Calculated formation energy and mean nearest-neighbour distance for crystals that contain scandium

The numbers in this table are calculated, not measured: formation energy and mean nearest-neighbour distance for 15 crystals that contain scandium, from LDA runs in CP2K 2026.2. The mean atomic mass doesn't depend on the calculations at all. It follows from the formula.

```
crystal      structure  mean atomic mass (u)  formation energy (eV/atom)  mean nearest-neighbour distance (Å)
ScGeBiTe4        I-4m2                 119.6                     −0.3951                                 2.90
ScInTe2H2         Pmm2                  69.5                     −0.4679                                 2.26
Sc2Al2GaAs5       Imm2                  58.8                     −0.5723                                 2.47
Sc2GeTe3Se        Imm2                  89.2                     −0.9292                                 2.72
ScAlGa2N4           Pm                  33.4                     −1.2987                                 1.92
YScInN3           Pmmm                  48.5                     −1.4766                                 2.28
ScSe             P-3m1                  62.0                     −1.6029                                 2.62
Sc2CdS4         spinel                  47.2                     −1.7494                                 2.50
Sc6GaInN8         C2/m                  35.4                     −1.8064                                 2.17
Sc6AlInN8         C2/m                  32.7                     −1.9487                                 2.15
ScAlN2            C2/m                  25.0                     −1.9551                                 2.06
Y6ScAlN8          C2/m                  44.8                     −2.0150                                 2.32
YSc3AlN5           R3m                  32.1                     −2.1122                                 2.20
ScInO3            P3m1                  41.6                     −2.7586                                 2.10
Sc2GaInO6          R-3                  37.0                     −2.9072                                 2.01
```

In most cases the crystal with the larger mean nearest-neighbour distance also has the higher mean atomic mass. Sc2CdS4 and ScInTe2H2 don't fit this. The mean nearest-neighbour distance of Sc2CdS4 is larger (2.50 Å vs. 2.26 Å), but its mean atomic mass of 47.2 u is lower than the 69.5 u of ScInTe2H2. The mean nearest-neighbour distance runs from 1.92 Å for ScAlGa2N4 up to 2.90 Å for ScGeBiTe4.